The table gives product of resistivity and mean free path, linear thermal expansion coefficient at 300 K, maximum zone-centre phonon frequency without LO shift and Drude plasma energy for 6 crystals of three elements, calculated with PBEsol in VASP.

```json
[
  {"crystal": "TiNiSb", "structure": "half-Heusler", "resistivity × mean free path (×10⁻¹⁶ Ω m²)": 10.7, "linear thermal expansion at 300 K (×10⁻⁶/K)": 9.7, "max. phonon at Γ, no LO shift (cm⁻¹)": 226.88, "Drude plasma energy (eV)": 3.626},
  {"crystal": "TaCo2Ag", "structure": "P4/mmm", "resistivity × mean free path (×10⁻¹⁶ Ω m²)": 38.8, "linear thermal expansion at 300 K (×10⁻⁶/K)": 9.5, "max. phonon at Γ, no LO shift (cm⁻¹)": 264.21, "Drude plasma energy (eV)": 2.675},
  {"crystal": "TiAlNi2", "structure": "Heusler", "resistivity × mean free path (×10⁻¹⁶ Ω m²)": 8.9, "linear thermal expansion at 300 K (×10⁻⁶/K)": 10.9, "max. phonon at Γ, no LO shift (cm⁻¹)": 328.40, "Drude plasma energy (eV)": 4.242},
  {"crystal": "LiPd2Ge", "structure": "Heusler", "resistivity × mean free path (×10⁻¹⁶ Ω m²)": 7.8, "linear thermal expansion at 300 K (×10⁻⁶/K)": 15.1, "max. phonon at Γ, no LO shift (cm⁻¹)": 406.41, "Drude plasma energy (eV)": 7.028},
  {"crystal": "LaIr2Si2", "structure": "I4/mmm", "resistivity × mean free path (×10⁻¹⁶ Ω m²)": 16.5, "linear thermal expansion at 300 K (×10⁻⁶/K)": 7.1, "max. phonon at Γ, no LO shift (cm⁻¹)": 415.19, "Drude plasma energy (eV)": 4.025},
  {"crystal": "HfTaC2", "structure": "P4/mmm", "resistivity × mean free path (×10⁻¹⁶ Ω m²)": 9.7, "linear thermal expansion at 300 K (×10⁻⁶/K)": 5.4, "max. phonon at Γ, no LO shift (cm⁻¹)": 646.65, "Drude plasma energy (eV)": 6.588}
]
```

- The maximum zone-centre phonon frequency without LO shift ranges from 226.88 cm⁻¹ for TiNiSb to 646.65 cm⁻¹ for HfTaC2.
- The tendency is for the Drude plasma energy to be higher in crystals whose maximum zone-centre phonon frequency without LO shift is higher.
- TaCo2Ag and TiNiSb are an exception. The maximum zone-centre phonon frequency without LO shift of TaCo2Ag, 264.21 cm⁻¹, exceeds that of TiNiSb, 226.88 cm⁻¹, yet the Drude plasma energy of TaCo2Ag is lower: 2.675 eV against 3.626 eV.